Listed below are 14 selenium vacancies. For each, the maximum shift of a host atom and outward shift of the neighbours were calculated with PBE+D3(BJ), using VASP 6.6.1.

```
crystal     crystal structure                                                                                 defect  max. shift of a host atom (Å)  mean outward shift of neighbours (Å)
HfSeS                   P-3m1                                                           Se vacancy, cell of 23 atoms                          0.052                                  0.05
HfTiTe2Se2               P3m1                                            Se vacancy (next to 3 Hf), cell of 23 atoms                          0.054                                 -0.01
HfSnSe4                 P-3m1                                            Se vacancy (next to 3 Hf), cell of 23 atoms                          0.071                                  0.07
ZrHfSe4                 P-3m1  Se vacancy (next to 3 Hf), +1.5% biaxial strain in the (0001) plane, cell of 23 atoms                          0.078                                  0.08
Sb2Te2Se                 R-3m                   Se vacancy, +2% biaxial strain in the (0001) plane, cell of 34 atoms                          0.089                                 -0.09
TiSeS                   P-3m1                                                           Se vacancy, cell of 23 atoms                          0.092                                  0.09
TaW3Se8                  Pmm2                                             Se vacancy (site 4 of 4), cell of 23 atoms                          0.094                                 -0.07
Bi4Se3                   R-3m   Se vacancy (6-fold site), +0.8% biaxial strain in the (0001) plane, cell of 27 atoms                          0.141                                 -0.11
Se                     P3_121                                                           Se vacancy, cell of 26 atoms                          0.154                                 -0.12
In4Se3S                  P3m1                                             Se vacancy (site 1 of 3), cell of 31 atoms                          0.266                                 -0.26
NbSeS                   P-6m2                                                           Se vacancy, cell of 23 atoms                          0.320                                  0.17
NbSe2                P6_3/mmc                                                           Se vacancy, cell of 23 atoms                          0.384                                  0.19
PtSn3Se8                 P2/m                                             Se vacancy (site 3 of 4), cell of 23 atoms                          0.553                                  0.02
GaIn5Se5S                P3m1                                             Se vacancy (site 2 of 5), cell of 35 atoms                          0.961                                  0.15
```

The largest value of the outward shift of the neighbours is 0.19 Å, for the Se vacancy in NbSe2. The smallest is -0.26 Å, for the Se vacancy in In4Se3S. In this table, the maximum shift of a host atom does not follow the outward shift of the neighbours in any clear way.